The table below covers 11 crystals of space group P1 that contain oxygen and gives the effective electron mass, lattice parameter a and band gap of each. PBEsol calculations in CP2K supply every value.

```
crystal,electron mass (mₑ),a (Å),band gap (eV)
ScAlGa2In4O12,0.223,6.3907,1.490
SiGe3N4O2,0.365,5.0846,2.969
Ba4SiGe3O12,0.428,4.6216,3.412
Ba4Si3GeO12,0.477,4.6056,3.897
Si3GeN4O2,0.554,4.9438,4.060
SiGe2SnO8,0.569,5.1771,3.130
BiSbAsPO10,0.851,5.4125,1.083
ZrSiGeSnO8,0.875,5.5337,3.094
LaYTa2O8,0.981,5.1869,2.837
Y2TaNbO8,1.367,5.1576,2.647
TiSi2GeN4O2,1.898,5.0985,2.525
```

In most cases, a crystal whose band gap is larger has a smaller lattice parameter a. Compare ZrSiGeSnO8 with TiSi2GeN4O2: ZrSiGeSnO8 has a larger band gap (3.094 eV against 2.525 eV), and still its lattice parameter a is larger (5.5337 Å against 5.0985 Å). SiGe2SnO8 also breaks the tendency: its band gap of 3.130 eV is larger than the 2.969 eV of SiGe3N4O2, yet its lattice parameter a of 5.1771 Å is larger than the 5.0846 Å of SiGe3N4O2. Averaged over the 7 crystals that contain germanium, the lattice parameter a comes to 5.0093 Å. The other crystals give a mean of 5.5369 Å. The lattice parameter a ranges from 4.6056 Å for Ba4Si3GeO12 to 6.3907 Å for ScAlGa2In4O12.